The numbers below are calculated, not measured. They give mean nearest-neighbour distance, elastic constant C44 and elastic constant C13 for 10 crystals of space group I4/mmm that contain palladium, from EAM runs in LAMMPS.

```
crystal   mean nearest-neighbour distance (Å)  C44 (GPa)  C13 (GPa)
Fe3Pd2                                  2.507     102.29      164.9
FePd4Pt3                                2.712      95.99      227.3
Ni2PdPt                                 2.598      89.58      183.6
CoNi2Pd                                 2.575      86.53      139.9
Pd3Pt5                                  2.753      84.06      249.5
FeNi2Pd                                 2.579      82.80      133.2
AlPd7                                   2.750      63.68      150.8
AgPd3                                   2.778      62.45      155.9
Ag5Pd3                                  2.819      56.24      115.1
TaPd3                                   2.721      53.71      171.7
```

Ag5Pd3 has the largest mean nearest-neighbour distance, at 2.819 Å. Fe3Pd2 has the smallest, at 2.507 Å. There is a rough inverse trend. A larger mean nearest-neighbour distance mostly comes with a lower elastic constant C44.

CoNi2Pd and FePd4Pt3 are a counterexample. With 2.712 Å against 2.575 Å, FePd4Pt3 has the larger mean nearest-neighbour distance. But its elastic constant C44 is higher: 95.99 GPa, against 86.53 GPa for CoNi2Pd. FePd4Pt3 and TaPd3 are close in mean nearest-neighbour distance (2.712 Å, 2.721 Å) but not in elastic constant C44 (95.99 GPa, 53.71 GPa).